# Worked example: the maximum atomic spin moment and density of states near the Fermi level of point defects in crystals that contain cobalt

We begin with a table of 8 point defects in crystals that contain cobalt. It shows the maximum atomic spin moment and density of states near the Fermi level of each crystal, calculated in the unnamed code with r2SCAN+rVV10. These calculations start from crystal structures that had been relaxed with PBEsol.

| crystal | crystal structure | defect | max. spin moment of an atom (μB) | DOS within 0.4 eV of the Fermi level (states/eV per atom) |
|---|---|---|---|---|
| CoNiPd | P3m1 | Pd vacancy, cell of 26 atoms | 2.122 | 1.015 |
| FeCo2Pt | Pmmm | Co-on-Pt antisite, cell of 32 atoms | 2.989 | 0.869 |
| Co3Ni4Cu3 | P3m1 | 25% Pd | 2.033 | 0.782 |
| MnFeCoNi5 | P4/mmm | Co-on-Ni antisite (next to 4 Mn and 8 Ni), cell of 32 atoms | 3.435 | 0.589 |
| ZrTiCoSi2 | I-4m2 | 11.1% Ta | 1.296 | 0.574 |
| Co3Ag3Sb2 | P4mm | Ag vacancy (next to 6 Ag, 2 Co and 4 Sb), cell of 31 atoms | 2.087 | 0.548 |
| HfCoNiSi2 | I-4m2 | Cu-doped, cell of 25 atoms | 0.843 | 0.484 |
| Co3Sn2S2 | R-3m | S-on-Co antisite, cell of 28 atoms | 0.746 | 0.325 |

When we compare maximum atomic spin moment and density of states near the Fermi level, we find that the two tend to rise together: a larger maximum atomic spin moment mostly goes with a higher density of states near the Fermi level. The tendency does not hold for every pair. Compare the Co-on-Ni antisite in MnFeCoNi5 and the Pd vacancy in CoNiPd: the Co-on-Ni antisite in MnFeCoNi5 has the larger maximum atomic spin moment (3.435 μB against 2.122 μB), while its density of states near the Fermi level is lower (0.589 states/eV per atom against 1.015 states/eV per atom). Among these crystals, the density of states near the Fermi level is highest for the Pd vacancy in CoNiPd and lowest for the S-on-Co antisite in Co3Sn2S2, with values of 1.015 states/eV per atom and 0.325 states/eV per atom respectively. A similar maximum atomic spin moment does not imply a similar density of states near the Fermi level, as the Pd vacancy in CoNiPd (2.122 μB, 1.015 states/eV per atom) and the Ag vacancy in Co3Ag3Sb2 (2.087 μB, 0.548 states/eV per atom) show.